Each row of the table belongs to one of 12 films that contain oxygen and shows its ionisation energy and maximum atomic spin moment, as VASP 6.6.1 calculates them with r2SCAN. The crystal structures come from an earlier relaxation with PBE.

| crystal | crystal structure | film | ionisation energy (eV) | max. spin moment of an atom (μB) |
|---|---|---|---|---|
| GdO(110) | zinc blende | 7.6 Å | 3.146 | 6.83 |
| Sr3Mn2O5(001) | – | 13 Å, Mn at the surface | 5.284 | 4.57 |
| V2Mn2O7(110) | C2/m | 15.3 Å | 5.814 | 4.44 |
| BaFe2P2O8(100) | P-1 | 4.0 Å | 4.724 | 3.57 |
| CaMnO3(100) | Pnma | 10.7 Å | 6.091 | 2.83 |
| YCrO3(100) | Pnma | 8.4 Å | 4.724 | 2.83 |
| Sr2MnO4(001) | I4/mmm | 12.5 Å | 3.818 | 2.77 |
| NbVO4(100) | I-4m2 | 7.8 Å | 4.911 | 1.83 |
| HfVO4(110) | I4_1md | 7.1 Å | 5.218 | 1.59 |
| TiVO4(010) | Cmmm | 6.6 Å | 5.748 | 1.08 |
| VO2(001) | rutile | 4.3 Å | 5.349 | 0.92 |
| Li2CuO2(010) | Immm | 7.4 Å | 3.849 | 0.61 |

Of all entries, GdO(110) has the largest maximum atomic spin moment, at 6.83 μB, and Li2CuO2(010) the smallest maximum atomic spin moment, at 0.61 μB. Across the table, the ionisation energy and the maximum atomic spin moment vary without any evident connection. With 5.284 eV and 5.218 eV, Sr3Mn2O5(001) and HfVO4(110) almost match in ionisation energy, yet they reach a maximum atomic spin moment of 4.57 μB and 1.59 μB.